The table below collects the minimum optical phonon frequency and formation energy of 9 crystals of space group Pm that contain oxygen, all of them calculated with PBE in VASP.

| crystal | min. optical phonon at Γ (cm⁻¹) | formation energy (eV/atom) |
|---|---|---|
| HfMoO5 | −276.96 | −2.532 |
| ZrMoO5 | −272.60 | −2.499 |
| WSnO5 | −121.15 | −1.781 |
| Cu2H2SO | −72.72 | −0.290 |
| MgCdGe2O4 | 43.09 | −1.395 |
| MgCdPb2O4 | 45.60 | −1.398 |
| RbNaH2O2 | 70.68 | −1.272 |
| Mg2ZnCdO4 | 78.07 | −1.920 |
| BaTiSO2 | 93.04 | −2.524 |

If one sets the minimum optical phonon frequency against the formation energy, no consistent pattern emerges for these crystals. The phonon frequencies are listed in the table below, with imaginary frequencies written as negative numbers by convention, so any negative entry marks a structure that is unstable in this form.